Results for crystals that contain nitrogen: band gap and volume per atom

Scope: 12 crystals that contain nitrogen. Quantities: band gap and volume per atom. Method: r2SCAN+D3(BJ)-ATM, run in the unnamed code.

```
crystal        structure  band gap (eV)  volume per atom (Å³)
CuH12C4Br2N20       P4nc           1.25                  10.7
AlGaIn4N6             Cm           0.82                  13.8
ZnAlNO            Pca2_1           2.78                  10.9
NbN               I4_1md           0.50                  10.8
Ti2N2O            I4/mmm           0.99                  14.0
Zr3AlN              Cmcm           0.00                  17.3
ZnH10C10Br4N2     P2_1/c           1.99                  13.6
ZrNbCN              P4mm           0.00                  11.7
YScGa6N8            C2/m           0.27                  10.4
Hf3TiN4             Cmmm           0.00                  11.1
Sc3InN4             Pmm2           1.77                  13.6
AlCdNO            Pmc2_1           1.18                  12.7
```

With a volume per atom of 10.9 Å³ for ZnAlNO and 10.8 Å³ for NbN, the two are almost equal in volume per atom. Their band gap, at 2.78 eV and 0.50 eV, is not. The data give no clear link between the volume per atom and the band gap.